Below you will find 6 crystals of space group Pnnm, each with its refractive index, density, formation energy and static permittivity. These numbers were calculated, not measured: the method is r2SCAN, and the program is the unnamed code.

```json
[
  {"crystal": "AlSe", "long-wavelength refractive index": 2.454, "density (g/cm³)": 3.298, "formation energy (eV/atom)": -0.77, "static relative permittivity": 9},
  {"crystal": "CN", "long-wavelength refractive index": 2.248, "density (g/cm³)": 3.513, "formation energy (eV/atom)": 0.34, "static relative permittivity": 7},
  {"crystal": "InSe", "long-wavelength refractive index": 3.120, "density (g/cm³)": 5.809, "formation energy (eV/atom)": -0.64, "static relative permittivity": 16},
  {"crystal": "GaSe", "long-wavelength refractive index": 2.746, "density (g/cm³)": 4.694, "formation energy (eV/atom)": -0.60, "static relative permittivity": 11},
  {"crystal": "SiN", "long-wavelength refractive index": 2.199, "density (g/cm³)": 2.803, "formation energy (eV/atom)": -0.98, "static relative permittivity": 8},
  {"crystal": "SrCl2", "long-wavelength refractive index": 1.581, "density (g/cm³)": 2.666, "formation energy (eV/atom)": -2.81, "static relative permittivity": 7}
]
```

The formation energy runs from −2.81 eV/atom for SrCl2 up to 0.34 eV/atom for CN. There is a tendency here: a higher density usually goes along with a higher formation energy. The trend is not followed by InSe and CN. The density of InSe is higher (5.809 g/cm³, against 3.513 g/cm³ for CN), while the formation energy of InSe, at −0.64 eV/atom, is lower than the 0.34 eV/atom of CN.